## Films that contain tin, with calculated electron affinity, ionisation energy and band gap

Calculated data: electron affinity, ionisation energy and band gap of 13 films that contain tin. Method: PBE. Program: SIESTA 5.4.2. The calculations use structures relaxed beforehand with PBEsol.

| crystal | crystal structure | film | electron affinity (eV) | ionisation energy (eV) | band gap (eV) |
|---|---|---|---|---|---|
| Si2Sn(11-20) | P3m1 | 8.2 Å, H-capped | 3.4 | 4.6 | 1.24 |
| SrMoSnO6(11-20) | P312 | 8.0 Å | 5.5 | 6.9 | 1.41 |
| LiInSn(110) | half-Heusler | 4.7 Å | 3.1 | 3.5 | 0.38 |
| SiGeSn(100) | C2/m | 6.2 Å, H-capped | 3.7 | 4.7 | 0.97 |
| SnS(010) | Pnma | 4.0 Å | 3.8 | 5.1 | 1.21 |
| Na2CdSnS4(001) | I-42m | 6.6 Å | 5.7 | 6.3 | 0.67 |
| Si2GeSnC2(11-20) | P3m1 | 7.0 Å | 4.2 | 4.3 | 0.00 |
| GeSn2C(11-20) | R3m | 3.9 Å | 3.9 | 4.4 | 0.53 |
| CdSnO3(0001) | R-3 | 20.0 Å | 4.9 | 6.3 | 1.34 |
| GeSnO4(100) | Pmn2_1 | 7.7 Å | 6.1 | 6.4 | 0.37 |
| La2CdSnO6(001) | P2_1/c | 9.0 Å | 3.4 | 5.5 | 2.02 |
| Cu2SnS3(010) | Cc | 17.1 Å | 4.8 | 4.9 | 0.15 |
| Si2Ge3Sn(010) | Imm2 | 6.1 Å, H-capped | 3.2 | 4.2 | 1.08 |

GeSnO4(100) has the largest electron affinity in the table, 6.1 eV. LiInSn(110) has the smallest electron affinity, 3.1 eV. There is a tendency here. Crystals with a larger electron affinity usually have a higher ionisation energy. Si2GeSnC2(11-20) goes against this: its electron affinity is larger than that of La2CdSnO6(001) (4.2 eV against 3.4 eV), yet its ionisation energy is lower (4.3 eV against 5.5 eV). Crystals that contain oxygen number 4. On average their electron affinity is 5.0 eV. For the remaining crystals it is 4.0 eV.